## Point defects in crystals that contain oxygen: gap between filled and empty levels and outward shift of the neighbours

This entry collects gap between filled and empty levels and outward shift of the neighbours for 13 point defects in crystals that contain oxygen. None of the values is measured: I calculated all of them in VASP 6.6.1 with PBE.

```
crystal    crystal structure                                                                  defect  gap between filled and empty levels (eV)  mean outward shift of neighbours (Å)
Si2CO6                    C2                                      Si-on-C antisite, cell of 36 atoms                                     6.043                                 0.214
ZrHf3O8                I-42m                       Zr-on-Hf antisite (site 1 of 2), cell of 24 atoms                                     4.353                                 0.015
BAsO4                    I-4                                      As-on-B antisite, cell of 30 atoms                                     2.698                                 0.314
GaInO3                   R32                                     In-on-Ga antisite, cell of 40 atoms                                     1.432                                 0.114
GeSn3O8                 Immm                               O vacancy (site 3 of 3), cell of 23 atoms                                     0.561                                -0.073
LaYNb2O8                  C2                       La-on-Nb antisite (site 2 of 2), cell of 24 atoms                                     0.374                                 0.416
Zr3HfO8                P-42m                              Zr vacancy (site 1 of 2), cell of 23 atoms                                     0.130                                 0.105
AlInO3                  C2/m                                            Al vacancy, cell of 29 atoms                                     0.038                                 0.165
MgZnSn2O6                 R3                              Sn vacancy (site 1 of 2), cell of 39 atoms                                     0.000                                 0.237
AlInCdO4                Imma                                            Cd vacancy, cell of 27 atoms                                     0.000                                 0.090
Sr2CaO3                P-3m1  Ca vacancy, −2.4% biaxial strain in the (0001) plane, cell of 23 atoms                                     0.000                                 0.192
HfO2                  P2_1/c                                            Hf vacancy, cell of 23 atoms                                     0.000                                 0.184
CuAgO                   Cmme                                            Ag vacancy, cell of 23 atoms                                     0.000                                -0.099
```

Between gap between filled and empty levels and outward shift of the neighbours there is no evident link in these data.